**Minimum direct gap and lattice parameter a of crystals of space group P6_3mc that contain phosphorus**

Below are minimum direct gap and lattice parameter a for 6 crystals of space group P6_3mc that contain phosphorus. The values come from LDA calculations run in VASP.

```
crystal	minimum direct gap (eV)	a (Å)
NaCdP	0.161	4.28
In3AsP2	0.232	4.16
K5AuBiP	0.458	5.68
K5AuAsP	0.586	5.53
K5AuSbP	0.691	5.65
NaMgP	0.855	4.25
```

No clear link between lattice parameter a and minimum direct gap appears here. Only one element changes in the series K5AuAsP 5.53 Å, K5AuSbP 5.65 Å, K5AuBiP 5.68 Å. The lattice parameter a rises at every step down the group.